Calculated ionisation energy, band gap and electron affinity, films with (001) faces

Runs in SIESTA 5.4.2 with PW91 gave the ionisation energy, band gap and electron affinity of the 10 films with (001) faces listed in the table. Before these runs, the structures had been relaxed using PBEsol.

| crystal | crystal structure | film | ionisation energy (eV) | band gap (eV) | electron affinity (eV) |
|---|---|---|---|---|---|
| LiAlO2(001) | P4_12_12 | 6.3 Å | 6.444 | 3.93 | 2.51 |
| Pb2P2S7(001) | C2 | 14.6 Å | 5.781 | 1.78 | 4.00 |
| YNbO4(001) | P2/c | 5.3 Å | 7.124 | 4.08 | 3.04 |
| HfO2(001) | P2_1/c | 10.3 Å | 6.922 | 3.79 | 3.13 |
| TiO2(001) | C2/m | 18.8 Å | 6.783 | 2.55 | 4.23 |
| MgGeO3(001) | C2/c | 10.2 Å | 6.168 | 2.60 | 3.57 |
| NaClO4(001) | Cmcm | 14.2 Å | 7.364 | 5.67 | 1.70 |
| HfSO(001) | P2_13 | 5.7 Å | 5.740 | 2.63 | 3.11 |
| K3SbS4(001) | I-43m | 11.5 Å | 5.504 | 2.22 | 3.29 |
| OsSe2(001) | Pa-3 | 5.9 Å | 4.762 | 0.21 | 4.55 |

NaClO4(001) came out with the largest band gap (5.67 eV), while OsSe2(001) had the smallest band gap (0.21 eV). A larger electron affinity tended to go with a smaller band gap in this table. Against this tendency, the band gap of YNbO4(001) (4.08 eV) was larger than that of LiAlO2(001) (3.93 eV), even though YNbO4(001) had the larger electron affinity (3.04 eV against 2.51 eV). Averaged over the 7 crystals that contain oxygen, the band gap was 3.61 eV, against 1.40 eV for the rest.